Table of calculated density, Debye temperature and bulk modulus: crystals that contain zinc

Listed below are the density, Debye temperature and bulk modulus of 15 crystals that contain zinc, as calculated with PET-OMAD-S in UPET. The mean atomic mass listed in the table is obtained from the formula alone, not from the calculations.

| crystal | density (g/cm³) | elastic Debye temperature (K) | mean atomic mass (u) | bulk modulus (GPa) |
|---|---|---|---|---|
| MgZn3Si4N8 (P1) | 4.45 | 760.6 | 28 | 193 |
| ZnBe3Se4 (P-43m) | 4.66 | 384.7 | 51 | 72 |
| ZnO (zinc blende) | 5.73 | 382.7 | 41 | 143 |
| SrCaZnN2 (Cmcm) | 4.28 | 380.9 | 44 | 75 |
| Li7Zn (P-6m2) | 1.34 | 346.3 | 14 | 17 |
| CaZn2As2 (P-3m1) | 5.23 | 315.2 | 64 | 62 |
| ZnCd3P8 (C222) | 4.33 | 306.3 | 54 | 53 |
| Zn2SeS (R3m) | 4.84 | 304.6 | 60 | 69 |
| Zn2Sn2SbP3 (C2) | 5.01 | 286.5 | 73 | 62 |
| MgZn8CdSe10 (Pm) | 5.17 | 252.8 | 72 | 59 |
| MgZnSe2 (Cm) | 4.24 | 241.0 | 62 | 53 |
| ZnAg2SnS4 (I-42m) | 4.93 | 237.9 | 66 | 64 |
| Zn3PbTeSe2S (Pm) | 5.73 | 197.4 | 90 | 40 |
| KZnSb (P4/nmm) | 4.49 | 193.6 | 75 | 24 |
| ZnCd3Te4 (P-43m) | 5.82 | 173.8 | 114 | 42 |

In most cases, the Debye temperature is lower where the mean atomic mass is higher. One deviation is seen for ZnBe3Se4 compared with Li7Zn: the mean atomic mass is higher for ZnBe3Se4 (51 u) than for Li7Zn (14 u), whereas the Debye temperature of ZnBe3Se4 (384.7 K) is higher than that of Li7Zn (346.3 K). For the remaining crystals the mean Debye temperature is 292.5 K, whereas for the 3 crystals that contain magnesium it is 418.1 K. Values of the Debye temperature range from 173.8 K for ZnCd3Te4 to 760.6 K for MgZn3Si4N8.